**Table of surface energy and mean nearest-neighbour distance for films that contain nickel**

Scope: 11 films that contain nickel. Quantities: surface energy and mean nearest-neighbour distance. Method: SevenNet-l3i5, run in SevenNet.

| crystal | crystal structure | film | surface energy (J/m²) | mean nearest-neighbour distance (Å) |
|---|---|---|---|---|
| FeNi3B2(110) | Fmm2 | 5.4 Å | 2.53 | 2.018 |
| Co2NiSi6(100) | I4/mmm | 7.5 Å | 1.49 | 2.311 |
| NiPtSi2(110) | P4mm | 9.2 Å | 0.78 | 2.338 |
| NiPtSi(110) | half-Heusler | 7.8 Å | 1.30 | 2.341 |
| Co4Ni2Rh(11-20) | R3m | 5.1 Å | 2.35 | 2.352 |
| HfNi2Si2(100) | I4/mmm | 3.8 Å | 1.63 | 2.354 |
| NiSi2(100) | I4/mcm | 8.2 Å | 1.09 | 2.355 |
| CoNiPt(11-20) | P3m1 | 5.3 Å | 1.90 | 2.394 |
| CoNiMo2(110) | Pmmm | 4.3 Å | 1.72 | 2.511 |
| NiRu(110) | P4/mmm | 7.3 Å | 2.29 | 2.555 |
| TiAl3NiPt(010) | Amm2 | 5.8 Å | 1.33 | 2.582 |

The mean nearest-neighbour distance is largest for TiAl3NiPt(010), at 2.582 Å, and smallest for FeNi3B2(110), at 2.018 Å. No clear relation between the surface energy and the mean nearest-neighbour distance is apparent in these data.